# Crystals of space group I-4 and their mean nearest-neighbour distance and density

The table below holds 16 crystals of space group I-4. Its columns give the mean nearest-neighbour distance and density. The values come from calculations with MACE-MPA-0 in MACE 0.3.16. The column for mean atomic mass comes from the chemical formula alone.

| crystal | mean nearest-neighbour distance (Å) | density (g/cm³) | mean atomic mass (u) |
|---|---|---|---|
| Hf2NbVO8 | 1.99 | 7.89 | 52 |
| BaCaWPbO6 | 2.15 | 7.31 | 66 |
| SrZrSnPbO6 | 2.20 | 7.04 | 60 |
| HfTiGe2O8 | 1.84 | 6.81 | 42 |
| KLaZrHfO6 | 2.20 | 6.43 | 54 |
| SrCaZrHfO6 | 2.18 | 5.95 | 49 |
| CdCu2GeTe4 | 2.64 | 5.71 | 103 |
| CaCu2PbSe4 | 2.53 | 5.20 | 86 |
| ZnAg2SnS4 | 2.43 | 4.64 | 66 |
| BeTeO4 | 1.67 | 3.75 | 33 |
| BeSeO4 | 1.64 | 3.09 | 25 |
| LiMnPO4 | 1.70 | 2.82 | 22 |
| BeSO4 | 1.51 | 2.35 | 18 |
| AlPO4 | 1.57 | 2.06 | 20 |
| TiSiO4 | 1.66 | 2.01 | 23 |
| KH2N | 1.47 | 1.18 | 14 |

The mean nearest-neighbour distance is largest for CdCu2GeTe4 (2.64 Å). It is smallest for KH2N (1.47 Å). Crystals with a larger mean nearest-neighbour distance mostly have a higher mean atomic mass as well. This is a tendency, not a strict rule. One exception is KLaZrHfO6 against BaCaWPbO6. KLaZrHfO6 has the larger mean nearest-neighbour distance (2.20 Å against 2.15 Å). Yet its mean atomic mass is lower: 54 u against 66 u. Down one group, in the series BeSO4 1.51 Å, BeSeO4 1.64 Å, BeTeO4 1.67 Å, the mean nearest-neighbour distance increases steadily.